**Crystals that contain oxygen: formation energy, mean nearest-neighbour distance and minimum direct gap**

Calculated values of formation energy, mean nearest-neighbour distance and minimum direct gap for 9 crystals that contain oxygen follow. All runs used r2SCAN in the unnamed plane-wave code.

| crystal | formation energy (eV/atom) | mean nearest-neighbour distance (Å) | minimum direct gap (eV) |
|---|---|---|---|
| LiAgO (I4/mmm) | −1.123 | 1.976 | 2.06 |
| MoSnH2O6 (R-3) | −1.378 | 1.551 | 2.25 |
| MgCdO2 (R-3m) | −2.055 | 2.192 | 2.51 |
| ZrHfSn2O6 (P4/mmm) | −2.498 | 2.234 | 2.12 |
| AlGaO3 (Cc) | −2.599 | 1.739 | 4.05 |
| MgO (R3m) | −2.849 | 1.973 | 4.27 |
| LaLuO3 (P-6m2) | −3.485 | 2.298 | 2.52 |
| Zr2HfTiO8 (P-4m2) | −3.561 | 2.024 | 2.72 |
| LaOF (R-3m) | −4.160 | 2.466 | 4.67 |

The minimum direct gap tends to be smaller where the formation energy is higher. AlGaO3 runs against this: its formation energy is higher than that of LaLuO3 (−2.599 eV/atom against −3.485 eV/atom), but its minimum direct gap is larger (4.05 eV against 2.52 eV). The highest formation energy belongs to LiAgO, the lowest to LaOF.